## Maximum zone-centre phonon frequency without LO shift and volume per atom of crystals of space group R3m

We calculate the maximum zone-centre phonon frequency without LO shift and volume per atom of 14 crystals of space group R3m with LDA, running SIESTA, and collect the results in this table.

```
crystal,"max. phonon at Γ, no LO shift (cm⁻¹)",volume per atom (Å³)
BN,1418.04,8.4
TaSiC2,744.12,12.0
Hf2BrN2Cl,644.66,16.7
MgPbSeC,512.15,22.5
Al2TeSe,456.36,26.7
WS2,437.69,16.9
ReSeS,374.77,17.7
Zn2AsBr,278.73,23.8
Pt2TeS,269.81,19.3
Zn2SbBr,236.36,27.4
AuBiPI,234.48,26.5
GeSb2Se4,214.92,25.2
InSbTe2S,213.02,27.3
CdPbTeS,189.37,25.7
```

As a rule, though not without exceptions, the maximum zone-centre phonon frequency without LO shift is lower where the volume per atom is larger. Al2TeSe and Pt2TeS run against this tendency: Al2TeSe has the larger volume per atom (26.7 Å³ against 19.3 Å³), yet its maximum zone-centre phonon frequency without LO shift is higher (456.36 cm⁻¹ against 269.81 cm⁻¹).